**Surface energy and mean nearest-neighbour distance across films with (100) faces that contain oxygen**

This page collects the calculated surface energy and mean nearest-neighbour distance of 17 films with (100) faces that contain oxygen, obtained with PBEsol in GPAW.

\begin{tabular}{lrrrr}
\hline
crystal & crystal structure & film & surface energy (J/m²) & mean nearest-neighbour distance (Å) \\
\hline
GeO2(100) & rutile & 11.1 Å & 1.105 & 1.868 \\
TiO2(100) & C2/m & 11.6 Å & 1.534 & 1.846 \\
SiGeO4(100) & P2\_1 & 4.3 Å & 0.448 & 1.664 \\
LaNbSi2O8(100) & I-4m2 & 10.3 Å & 0.437 & 1.736 \\
GeSnO4(100) & Cmmm & 12.9 Å & 1.186 & 1.912 \\
Al2O3(100) & C2/m & 5.8 Å & 0.718 & 1.796 \\
MgGeO3(100) & C2/m & 12.4 Å & 0.338 & 1.824 \\
SiO2(100) & I4\_1/amd & 5.3 Å & 1.373 & 1.696 \\
VO2(100) & rutile & 11.3 Å & 0.701 & 1.846 \\
SnSiO4(100) & P-42\_1m & 8.9 Å & 1.087 & 1.802 \\
RbTlO(100) & P4/nmm & 5.1 Å & 0.129 & 2.286 \\
ZrTiO4(100) & C2 & 7.3 Å & 0.962 & 1.879 \\
Nb2O5(100) & C2/m & 12.9 Å & 0.766 & 1.845 \\
NbSi2BiO8(100) & I-4m2 & 6.8 Å & 0.510 & 1.728 \\
CsCuO(100) & Cmcm & 5.9 Å & 0.185 & 2.161 \\
ZrO2(100) & P4\_2/mnm & 9.7 Å & 1.219 & 1.999 \\
CrO2(100) & P4\_2/mnm & 4.4 Å & 1.097 & 1.782 \\
\hline
\end{tabular}

No clear trend connects surface energy with mean nearest-neighbour distance in this table. Of all entries, TiO2(100) has the highest surface energy (1.534 J/m²) and RbTlO(100) the lowest surface energy (0.129 J/m²).